For 12 crystals of three elements, we calculated the transverse speed of sound, bulk modulus and longitudinal speed of sound with PET-OMat-S in UPET 0.3.1, and the results are gathered in the table below.

```
crystal,structure,transverse speed of sound (km/s),bulk modulus (GPa),longitudinal speed of sound (km/s)
La2Sn5Pb,Pmmm,1.86,51.6,3.3
In3NiAg,P3m1,1.77,68.2,3.5
Mg3ZnSe4,P-43m,2.27,47.1,4.5
Al2Cu2Pt,C2/m,2.27,146.6,4.8
Al3Sb2As,Cm,2.79,53.6,4.9
Al12CuPt3,Im-3m,1.93,127.3,4.9
Si5Ge8Sn3,Cm,2.95,58.9,5.0
TbIrSi2,Immm,2.72,138.9,5.0
Ni3SeS,R32,2.61,115.1,5.1
CdNi3C,Pm-3m,2.65,184.4,5.5
Ca3SeC,Pm-3m,3.82,49.1,6.0
MnAlCo2,P4/mmm,3.67,184.1,6.6
```

The highest longitudinal speed of sound in the table belongs to MnAlCo2 (6.6 km/s). The lowest longitudinal speed of sound belongs to La2Sn5Pb (3.3 km/s). Crystals with a higher longitudinal speed of sound mostly have a higher transverse speed of sound as well, although this is a tendency rather than a strict rule. An exception appears with Ni3SeS and Al3Sb2As. The transverse speed of sound of Ni3SeS is lower (2.61 km/s, against 2.79 km/s for Al3Sb2As), even though Ni3SeS has the higher longitudinal speed of sound (5.1 km/s, against 4.9 km/s).